Crystals that contain lithium: effective hole mass, band gap and mean nearest-neighbour distance

For 9 crystals that contain lithium, we calculated the effective hole mass, band gap and mean nearest-neighbour distance with PBE, using Quantum ESPRESSO. The results are collected in the table that follows. The mean atomic mass was not computed in the calculations but derived from the formula.

```
crystal     structure  mean atomic mass (u)  hole mass (mₑ)  band gap (eV)  mean nearest-neighbour distance (Å)
Li2ZrAlBO6        R3m                  21.7             1.8          3.086                                 1.73
LiYSeO           P3m1                  47.7             0.6          1.498                                 2.18
Li16Sb2N8O        R-3                  17.9             0.8          2.443                                 2.02
Li3SbAs2O6       C2/m                  32.4             1.4          0.613                                 2.04
NaLiTaNbS6         R3                  49.6             1.1          0.943                                 2.39
Li6Br3N          I4/m                  29.5             2.4          2.219                                 2.15
Li2AlGaO4      C222_1                  21.8             2.8          3.862                                 1.83
LiNbS3            R3c                  39.2             0.8          0.830                                 2.36
Li2Be2SiS        P4mm                  15.3             0.6          0.572                                 2.37
```

- As a rule of thumb, the band gap runs against the mean nearest-neighbour distance here. A crystal whose mean nearest-neighbour distance is larger mostly has a band gap that is smaller.
- The tendency does not hold everywhere. Compared with Li3SbAs2O6, LiYSeO has a larger mean nearest-neighbour distance (2.18 Å against 2.04 Å) but a larger band gap (1.498 eV against 0.613 eV).
- Li16Sb2N8O and Li3SbAs2O6 are a near match in mean nearest-neighbour distance (2.02 Å and 2.04 Å) but not in band gap, which is 2.443 eV for Li16Sb2N8O and 0.613 eV for Li3SbAs2O6.